The following table gives the calculated mean nearest-neighbour distance and band gap for each of 16 crystals that contain oxygen. All values were obtained with r2SCAN+D3(BJ) in the unnamed code.

```
crystal   structure  mean nearest-neighbour distance (Å)  band gap (eV)
VMoO5          P4/n                               1.7170            0.7
Cu2SO4         Fddd                               1.5997            1.6
LiOsO3         R-3c                               1.9000            0.0
CaRu2O6       P-31m                               1.9761            0.0
WO2             R3m                               2.0331            1.2
AlAuO2       P4/mmm                               2.0041            0.0
ScTaO4         P2/c                               1.9486            4.7
AgCNO            Cm                               1.4421            2.6
CO2            Pbcn                               1.1602            7.3
Sc6In2O       Fm-3m                               2.4161            0.0
IrO2       fluorite                               2.1225            0.0
AgCNO          Ama2                               1.4667            2.5
GaCuW2O8         P2                               1.8756            0.7
Ba3SrO8        Immm                               1.8696            2.9
ZrSO         P4/nmm                               2.3706            1.1
GaInO2     P6_3/mmc                               2.0574            0.0
```

The mean nearest-neighbour distance and the band gap tend to move in opposite directions: where the mean nearest-neighbour distance is larger, the band gap is mostly smaller. One exception is ZrSO. Its mean nearest-neighbour distance of 2.3706 Å exceeds the 1.9000 Å of LiOsO3, while its band gap, at 1.1 eV, is larger than that of LiOsO3, at 0.0 eV. For CaRu2O6 and ScTaO4, the mean nearest-neighbour distances are nearly equal (1.9761 Å, 1.9486 Å), whereas the band gaps, 0.0 eV and 4.7 eV, differ markedly. Averaged over the 3 crystals that contain carbon, the band gap is 4.1 eV. For the remaining crystals the mean is 1.0 eV. Calculations of this kind leave open whether every one of these crystals can be made, and some of them exist only on paper.